The band gaps in this table rest on calculations with G0W0@PBE in VASP 6.6.1 and cover 13 crystals that contain scandium. The geometries rest on a prior relaxation with PBEsol, a different method from the one used for the values. The mean atomic mass does not come from the calculations. It follows from the formula.

```
crystal                    band gap (eV)  mean atomic mass (u)
YScAlN3 (P3m1)                       1.0                    34
YSc2GaN4 (P2/m)                      1.2                    38
ScBiO3 (P3m1)                        1.9                    60
Sc5GaN6 (P-6m2)                      2.1                    32
YScIn2N4 (Pmm2)                      2.2                    52
MgScSe2I (P2/m)                      2.4                    71
Sc2AlN3 (I-4m2)                      3.2                    26
LaScO3 (cubic perovskite)            3.8                    46
La2ScAlO6 (P4/mmm)                   4.0                    45
ScInO3 (Cm)                          4.1                    42
Cs2NaScI6 (Fm-3m)                    4.6                   110
YScO3 (P3m1)                         5.6                    36
Sc2O3 (R-3c)                         6.4                    28
```

At 6.4 eV, the band gap of Sc2O3 is the largest in the table. The smallest band gap belongs to YScAlN3, with 1.0 eV. The table reveals no clear link between the mean atomic mass and the band gap. A mean band gap of 1.9 eV holds for the 5 crystals that contain nitrogen, against 4.1 eV for the rest.

Calculations of this kind do not show whether all of these crystals can be made. Some of them exist only on paper.